Using HSE06 in the unnamed plane-wave code, we calculated the shear moduli of 7 crystals of the CsCl type, and the results are collected in the table below. The mean atomic mass needs no calculation of this kind, as it follows from the formula alone.

```json
[
  {"crystal": "CuPd", "mean atomic mass (u)": 85, "shear modulus (GPa)": 48.7},
  {"crystal": "FeSn", "mean atomic mass (u)": 87, "shear modulus (GPa)": 31.8},
  {"crystal": "ScCo", "mean atomic mass (u)": 52, "shear modulus (GPa)": 90.1},
  {"crystal": "GaPd", "mean atomic mass (u)": 88, "shear modulus (GPa)": 30.6},
  {"crystal": "VMo", "mean atomic mass (u)": 73, "shear modulus (GPa)": 44.0},
  {"crystal": "AlPd", "mean atomic mass (u)": 67, "shear modulus (GPa)": 58.9},
  {"crystal": "ScCu", "mean atomic mass (u)": 54, "shear modulus (GPa)": 44.1}
]
```

The shear modulus spans the range from 30.6 GPa for GaPd to 90.1 GPa for ScCo. Where the shear modulus is higher, the mean atomic mass is usually lower.

One pair that breaks the pattern is CuPd and VMo. Although CuPd has a higher shear modulus (48.7 GPa, compared with 44.0 GPa for VMo), its mean atomic mass is higher (85 u, compared with 73 u). A similar shear modulus need not mean a similar mean atomic mass. VMo and ScCu are all but level on shear modulus, at 44.0 GPa and 44.1 GPa, but their mean atomic mass comes to 73 u and 54 u respectively.